Elastic constant C13, maximum zone-centre phonon frequency without LO shift and mean nearest-neighbour distance across crystals that contain hydrogen

I ran r2SCAN calculations in GPAW for 7 crystals that contain hydrogen, and the table collects their elastic constant C13, maximum zone-centre phonon frequency without LO shift and mean nearest-neighbour distance.

| crystal | C13 (GPa) | max. phonon at Γ, no LO shift (cm⁻¹) | mean nearest-neighbour distance (Å) |
|---|---|---|---|
| CsNaHI (P4mm) | 3.8 | 774 | 2.7029 |
| RbTlH2 (P4/mmm) | 1.7 | 736 | 2.9825 |
| TiH2 (I4/mmm) | 128.6 | 1412 | 1.9084 |
| SrAlGeH (P3m1) | 21.2 | 1297 | 2.1202 |
| BaGaGeH (P3m1) | 24.1 | 1188 | 2.1626 |
| SrGaGeH (P3m1) | 21.5 | 1192 | 2.1280 |
| KNaHI (P4mm) | 5.3 | 767 | 2.6440 |

Elastic constant C13 ranges from 1.7 GPa for RbTlH2 up to 128.6 GPa for TiH2. Sorting by mean nearest-neighbour distance puts the crystals roughly, but not exactly, in order of falling elastic constant C13. One case against the trend: for BaGaGeH the mean nearest-neighbour distance is 2.1626 Å and the elastic constant C13 is 24.1 GPa, for SrAlGeH the mean nearest-neighbour distance is 2.1202 Å and the elastic constant C13 is 21.2 GPa. The larger mean nearest-neighbour distance here comes with the higher elastic constant C13.